This table covers 18 point defects in crystals that contain sulfur. For each one it gives the outward shift of the neighbours and maximum gap near the Fermi level. We calculated these with PBE+D3(BJ), using VASP.

| crystal | crystal structure | defect | mean outward shift of neighbours (Å) | max. gap near the Fermi level (eV) |
|---|---|---|---|---|
| Ga4Te2SeS | P3m1 | S-on-Se antisite, cell of 32 atoms | 0.0 | 0.21 |
| MoS2 | P6_3/mmc | S-on-Mo antisite, cell of 24 atoms | 0.0 | 0.22 |
| Bi3SbTe5S | Pm | Te vacancy (site 5 of 5), cell of 29 atoms | −0.1 | 0.25 |
| In4TeSe2S | R3m | Se-on-Te antisite, cell of 32 atoms | 0.0 | 0.27 |
| Mo4Se7S | P3m1 | Se vacancy (site 6 of 7), cell of 35 atoms | 0.0 | 0.30 |
| PtSnS4 | P2/m | S vacancy (next to 2 Pt and 1 Sn), −2.25% biaxial strain in the (001) plane, cell of 23 atoms | 0.1 | 0.31 |
| W3MoSe6S2 | P3m1 | Se vacancy (site 6 of 6), cell of 35 atoms | −0.1 | 0.34 |
| SnS2 | CdI2 type | Sn vacancy, cell of 26 atoms | 0.0 | 0.38 |
| SnSeS | P3m1 | Se-on-S antisite (site 4 of 4), cell of 36 atoms | 0.0 | 0.41 |
| In4Se3S | P3m1 | S-on-Se antisite (site 2 of 3), cell of 32 atoms | 0.0 | 0.44 |
| W3MoSe5S3 | P3m1 | S vacancy (site 2 of 3), cell of 35 atoms | 0.0 | 0.53 |
| ZrSn2S6 | C2/m | Sn vacancy, cell of 26 atoms | 0.1 | 0.53 |
| In2SeS | R3m | S-on-Se antisite, cell of 28 atoms | 0.0 | 0.55 |
| Al4Te2SeS | P3m1 | Al vacancy (site 1 of 4), cell of 31 atoms | −0.6 | 0.67 |
| W2Mo2Se7S | P3m1 | W-on-Mo antisite (site 2 of 2), cell of 36 atoms | 0.0 | 0.69 |
| WMoS4 | P-6m2 | Mo-on-W antisite, cell of 24 atoms | 0.0 | 0.80 |
| W5Se4S6 | Cm | Se-on-S antisite (site 4 of 6), cell of 30 atoms | 0.0 | 0.88 |
| Sb4S4I3Br | Pm | S vacancy (site 1 of 4), cell of 23 atoms | −0.2 | 1.48 |

The S vacancy in Sb4S4I3Br has the largest maximum gap near the Fermi level in the table, at 1.48 eV. The S-on-Se antisite in Ga4Te2SeS has the smallest maximum gap near the Fermi level, at 0.21 eV. The maximum gap near the Fermi level does not tell us much about the outward shift of the neighbours in this table. There is no clear pattern.